Results for films with (001) faces: band gap and electron affinity

The table lists the band gap and electron affinity of 6 films with (001) faces. All values were calculated with LDA in VASP 6.6.1. The structures used here come from an earlier relaxation with HSE06.

| crystal | crystal structure | film | band gap (eV) | electron affinity (eV) |
|---|---|---|---|---|
| RhSbS(001) | P2_13 | 12.0 Å | 0.239 | 4.9 |
| Bi2SO2(001) | Pnnm | 9.5 Å | 0.437 | 4.5 |
| GeN2(001) | Pa-3 | 11.7 Å | 1.303 | 4.0 |
| TlCl(001) | rock salt | 19.0 Å | 2.614 | 3.2 |
| Sr5TeSe4(001) | I4/m | 12.6 Å | 2.005 | 2.8 |
| Ca2PN3(001) | Cmce | 16.8 Å | 2.536 | 1.9 |

The band gap is largest for TlCl(001) and smallest for RhSbS(001). The values are 2.614 eV and 0.239 eV. Crystals with a larger electron affinity mostly have a smaller band gap. TlCl(001) is an exception. Its electron affinity is larger than that of Sr5TeSe4(001), 3.2 eV against 2.8 eV. Yet its band gap is larger, 2.614 eV against 2.005 eV.